## Crystals that contain copper compared by density, mean nearest-neighbour distance, Fermi velocity and density of states near the Fermi level

The table below lists the density, mean nearest-neighbour distance, Fermi velocity and density of states near the Fermi level of 9 crystals that contain copper, calculated with PBEsol in VASP 6.6.1.

```
crystal,structure,density (g/cm³),mean nearest-neighbour distance (Å),mean Fermi velocity (×10⁵ m/s),DOS within 0.2 eV of the Fermi level (states/eV per atom)
ZrTaCu,I4mm,10.975,2.77,3.3,0.9
CoCu3,C2/m,9.345,2.46,3.0,0.8
FeCu,WC type,8.848,2.47,3.8,0.8
MnCu2Sb,Heusler,8.497,2.68,4.5,0.5
CuSn,R-3m,8.322,2.73,12.5,0.4
AlCuAgPd,F-43m,8.999,2.63,10.8,0.3
GaCuAu2,Heusler,14.520,2.70,12.0,0.3
CuAu2Sn,Heusler,13.845,2.82,9.2,0.3
GaCu2,I4/mmm,8.744,2.53,10.7,0.3
```

Of the crystals in the table, CuSn has the highest Fermi velocity, 12.5 ×10⁵ m/s, and CoCu3 the lowest, 3.0 ×10⁵ m/s. In most cases, a crystal with a higher Fermi velocity has a lower density of states near the Fermi level, though this should be read as a tendency rather than a strict rule. CuSn is one case that doesn't fit. Its Fermi velocity of 12.5 ×10⁵ m/s is higher than the 9.2 ×10⁵ m/s of CuAu2Sn. Its density of states near the Fermi level of 0.4 states/eV per atom is higher than the 0.3 states/eV per atom of CuAu2Sn.